Scope: 13 crystals of two elements. Quantities: mean nearest-neighbour distance and density. Method: PET-OMAD-S, run in UPET. The mean atomic mass is given for reference. It comes from the formula, not from the calculations.

| crystal | structure | mean nearest-neighbour distance (Å) | mean atomic mass (u) | density (g/cm³) |
|---|---|---|---|---|
| LaHg3 | Cu3Au type | 3.31 | 185.2 | 12.0 |
| LiPt7 | Fm-3m | 2.74 | 171.6 | 19.6 |
| AuSb2 | Pa-3 | 2.77 | 146.8 | 9.8 |
| W4Mo3 | I4/mmm | 2.72 | 146.2 | 15.6 |
| TaNb | P4/mmm | 2.84 | 136.9 | 12.9 |
| SiPb | zinc blende | 2.67 | 117.6 | 6.6 |
| LaY | WC type | 3.57 | 113.9 | 5.8 |
| Zn2Pt | antifluorite | 2.54 | 108.6 | 10.7 |
| TaSi2 | P6_222 | 2.57 | 79.0 | 9.2 |
| MgNb3 | Cu3Au type | 2.94 | 75.8 | 7.0 |
| BaS2 | C2/c | 2.46 | 67.2 | 3.9 |
| NbSi | rock salt | 2.55 | 60.5 | 6.1 |
| Al3Ag | C2/m | 2.79 | 47.2 | 4.8 |

- The extremes of density are 19.6 g/cm³ for LiPt7 and 3.9 g/cm³ for BaS2.
- The mean atomic mass and the density tend to rise together. Where the mean atomic mass is higher, the density is mostly higher.
- LaY departs from the tendency relative to MgNb3: a higher mean atomic mass (113.9 u against 75.8 u) with a lower density (5.8 g/cm³ against 7.0 g/cm³).
- Although the atoms of LaY are heavier than those of MgNb3, LaY has the lower density. Its volume per atom is 32.79 Å³, against 17.99 Å³ for MgNb3. Since density is mean atomic mass divided by volume per atom, this volume difference accounts for the result.
- The comparison of LaHg3 with W4Mo3 gives another exception. The values of mean atomic mass are 185.2 u for LaHg3 and 146.2 u for W4Mo3, and those of density are 12.0 g/cm³ and 15.6 g/cm³. The mean atomic mass of LaHg3 is thus higher, while its density is lower.
- The heavier atoms of LaHg3 would raise its density. Its volume per atom of 25.55 Å³, against 15.53 Å³ for W4Mo3, lowers it by more. Density being mean atomic mass divided by volume per atom, LaHg3 ends up the less dense crystal.